### Density and transverse speed of sound across a set of crystals of three elements

For 9 crystals of three elements, we calculated the density and transverse speed of sound with PET-OMAD-S, running UPET 0.3.1. Here is what came out. The mean atomic mass needs no calculation, since the formula fixes it.

| crystal | density (g/cm³) | transverse speed of sound (km/s) | mean atomic mass (u) |
|---|---|---|---|
| CaCd2As2 (P-3m1) | 5.870 | 2.25 | 82.9 |
| Cs3KBr4 (Pm-3m) | 3.554 | 1.29 | 94.7 |
| ScPb3Se4 (Pm-3m) | 7.720 | 1.68 | 122.8 |
| Al4Ni3Pt (Im-3m) | 7.942 | 2.56 | 59.9 |
| Al3NiRu2 (P-3m1) | 7.496 | 3.84 | 57.0 |
| In8As7P (Pm) | 5.484 | 2.20 | 92.1 |
| Sc3InC (Pm-3m) | 4.762 | 4.11 | 52.3 |
| RbLaO2 (R-3m) | 5.542 | 3.29 | 64.1 |
| NaMgSb (P4/nmm) | 3.471 | 2.10 | 56.4 |

Of the crystals in the table, Sc3InC has the highest transverse speed of sound, at 4.11 km/s, and Cs3KBr4 the lowest, at 1.29 km/s. As a rough rule here, the higher the transverse speed of sound, the lower the mean atomic mass. A case that breaks the pattern is RbLaO2 next to NaMgSb. Its transverse speed of sound is higher, 3.29 km/s compared with 2.10 km/s, and still its mean atomic mass is higher, 64.1 u compared with 56.4 u.